Fermi velocities of crystals of the NiAs type

We calculated the Fermi velocities of 12 crystals of the NiAs type with r2SCAN+rVV10, using VASP. The table collects the results. Structure relaxation was done separately, with PBE. The mean atomic mass is not a calculated result. It follows from the formula.

| crystal | mean atomic mass (u) | mean Fermi velocity (×10⁵ m/s) |
|---|---|---|
| TaSb | 151.4 | 2.596 |
| TiSb | 84.8 | 2.641 |
| CuRh | 83.2 | 3.430 |
| TaN | 97.5 | 5.007 |
| CoCu | 61.2 | 5.350 |
| NiAs | 66.8 | 5.771 |
| NiBi | 133.8 | 6.029 |
| MnSb | 88.3 | 6.063 |
| RhBi | 155.9 | 6.471 |
| PdBi | 157.7 | 8.768 |
| PtBi | 202.0 | 9.202 |
| SiGe | 50.4 | 11.613 |

Sorting by Fermi velocity does not bring the mean atomic mass into any clear order.